Using the unnamed code, the bulk moduli were calculated at the LDA level for 7 crystals of space group Fm-3m, and the values are summarised in the following table. The mean atomic mass given in the table is derived from the composition alone and is not a result of the calculations.

```
crystal,bulk modulus (GPa),mean atomic mass (u)
K2PtCl6,25,54.0
GeSe,71,75.8
GeTe,60,100.1
Cd,69,112.4
InSb,61,118.3
PtIn2,118,141.6
Re,403,186.2
```

The mean atomic mass and the bulk modulus broadly increase together across the table. InSb and GeSe depart from this pattern: with 118.3 u against 75.8 u, InSb has the higher mean atomic mass, yet its bulk modulus of 61 GPa is lower than the 71 GPa found for GeSe.